For 11 crystals that contain oxygen, longitudinal speed of sound, bulk modulus and transverse speed of sound were computed using PBE in the unnamed plane-wave code, and the results are collected below.

| crystal | structure | longitudinal speed of sound (km/s) | bulk modulus (GPa) | transverse speed of sound (km/s) |
|---|---|---|---|---|
| LiInTeO | Pmm2 | 3.2 | 34.8 | 1.602 |
| Li4Ag4SO3 | Imm2 | 3.8 | 52.9 | 1.533 |
| NbPO5 | P4/nmm | 6.1 | 78.6 | 3.588 |
| Zn2SiSnO6 | Cm | 5.1 | 79.0 | 2.714 |
| Sr3LiSbO6 | R-3c | 5.4 | 86.7 | 3.026 |
| Ca2SnO4 | Pbam | 6.6 | 116.8 | 3.666 |
| Mg2SnO4 | Imma | 6.9 | 130.2 | 3.835 |
| Sr2ScVO6 | I4/m | 6.7 | 152.3 | 3.191 |
| Mg2SiSnO6 | R3 | 7.6 | 154.8 | 4.341 |
| BaSrHf2O6 | P4/mmm | 6.1 | 156.8 | 3.542 |
| OsO3 | ReO3 type | 7.3 | 234.2 | 4.006 |

Between LiInTeO (34.8 GPa) and OsO3 (234.2 GPa) lies the whole spread of bulk modulus in this table. The bulk modulus mostly follows the longitudinal speed of sound: the higher the one, the higher the other, with some exceptions.

Not every pair fits. Mg2SnO4 has 6.9 km/s for the longitudinal speed of sound and BaSrHf2O6 has 6.1 km/s, but the bulk modulus of Mg2SnO4 (130.2 GPa) is lower than that of BaSrHf2O6 (156.8 GPa). The 3 crystals that contain lithium have a mean bulk modulus of 58.1 GPa. The others average 137.8 GPa.